### Computed density, volume per atom and formation energy for crystals of space group P-43m

For 20 crystals of space group P-43m we calculated the density, volume per atom and formation energy with PBEsol, using ABINIT 10.8.3. The results are collected in the table below. It should be borne in mind that the mean atomic mass is determined by the formula and not by the calculations.

```
crystal      mean atomic mass (u)  density (g/cm³)  volume per atom (Å³)  formation energy (eV/atom)
Ta3SiGe4                   107.68             7.53                23.745                      0.9188
Ti3SiGe4                    57.78             4.05                23.662                      0.4790
Mo3SiC4                     45.50             6.26                12.066                      0.4745
Zr3SiC4                     43.73             4.99                14.559                     -0.0061
AlB3P4                      22.91             2.78                13.675                     -0.2133
NbCu3Te4                    99.24             6.50                25.340                     -0.2211
Mg4Cu4SnSb3                 69.62             5.95                19.425                     -0.2696
Mg4Ag3AuSb4                 92.07             6.77                22.578                     -0.2979
B4P3N                       18.77             3.11                10.028                     -0.3381
Mg4Ag3PdSb4                 84.52             6.38                22.016                     -0.3591
Ta3NbRu4Sb4                127.26            11.03                19.159                     -0.3697
Al3BP4                      26.96             2.49                17.982                     -0.3851
TaNb3Ru4Sb4                112.58             9.75                19.166                     -0.3940
Zn4TeSe3                    78.25             5.48                23.728                     -0.5799
HfTi3Ni4Sn4                 85.98             8.25                17.306                     -0.6011
B4PN3                       14.53             3.32                 7.275                     -0.6670
LuY3Ni4Sb4                  96.96             7.92                20.340                     -0.9327
Mg4TeSe3                    57.72             3.44                27.868                     -1.0990
Zr3HfSe8                    90.33             6.48                23.147                     -1.1008
ZrNF                        41.41             5.83                11.800                     -2.5602
```

A higher mean atomic mass is, on the whole, accompanied by a higher density. This tendency is not without exceptions. NbCu3Te4 has a higher mean atomic mass than HfTi3Ni4Sn4 (99.24 u against 85.98 u), yet its density is lower (6.50 g/cm³ against 8.25 g/cm³). The volume per atom of NbCu3Te4, 25.340 Å³, exceeds that of HfTi3Ni4Sn4, 17.306 Å³, by enough to outweigh its heavier atoms, so NbCu3Te4 is the less dense crystal. Ta3NbRu4Sb4 shows the highest density (11.03 g/cm³) and Al3BP4 the lowest (2.49 g/cm³).